For 7 crystals that contain bismuth, the formation energy and density were calculated with PBEsol using VASP and are given below.

\begin{tabular}{lrr}
\hline
crystal & formation energy (eV/atom) & density (g/cm³) \\
\hline
La4BiSbO4 (P4/mmm) & -2.763 & 7.0 \\
MgSnBi2O6 (P4/mmm) & -1.500 & 8.7 \\
Li2TlBiCl6 (Fm-3m) & -0.999 & 3.0 \\
PtBi2 (P31m) & -0.233 & 13.3 \\
TaBiTe4 (R-3m) & -0.114 & 8.7 \\
InAu2SnBi2 (R3m) & -0.090 & 11.0 \\
Al4BiSb3 (Cm) & -0.048 & 4.7 \\
\hline
\end{tabular}

The formation energy shows no clear dependence on the density among these crystals. The highest density in the table is found for PtBi2 (13.3 g/cm³), the lowest for Li2TlBiCl6 (3.0 g/cm³).